# Summary of calculated ionisation energy, minimum direct gap and electron affinity in films with (100) faces

Here we summarize PBE calculations in CP2K of the ionisation energy, minimum direct gap and electron affinity for 13 films with (100) faces. Before these calculations, all structures had been relaxed with PBEsol.

```
crystal,crystal structure,film,ionisation energy (eV),minimum direct gap (eV),electron affinity (eV)
BaLiTeF(100),P4/nmm,4.5 Å,4.77,2.17,2.60
Y2Sc3N5(100),–,"10 Å, Y at the surface",3.09,0.38,2.81
RbAuO2(100),Cmcm,7.1 Å,3.65,1.05,2.87
Cd2Hg3Te3Se2(100),Imm2,4.5 Å,5.09,1.61,3.48
Zn2CdTe3(100),I-4m2,6.6 Å,5.11,1.67,3.60
SiSn(100),Pmma,"4.2 Å, H-capped",3.99,0.30,3.69
Pb5TeSe4(100),C2/m,18.9 Å,4.38,0.52,3.85
Ga3SbAs2(100),I-4m2,4.1 Å,4.85,0.97,3.88
CdPb3Te4(100),C2/m,7.3 Å,4.16,0.63,3.90
SiGeN2O(100),P2_1,9.6 Å,6.92,3.07,3.98
Al4GaSb5(100),Imm2,8.7 Å,4.74,0.70,4.06
ZnGeN2(100),Pna2_1,5.4 Å,5.70,1.69,4.08
Al2GaAs2P(100),Imm2,9.9 Å,5.28,1.28,4.50
```

In this table, SiGeN2O(100) has the largest minimum direct gap, at 3.07 eV, and SiSn(100) the smallest, at 0.30 eV. As a rule, the ionisation energy is higher where the minimum direct gap is larger, with some exceptions. Compare BaLiTeF(100) and Al2GaAs2P(100). The minimum direct gap is larger for BaLiTeF(100) (2.17 eV against 1.28 eV), but the ionisation energy of BaLiTeF(100) is lower (4.77 eV against 5.28 eV), contrary to the trend.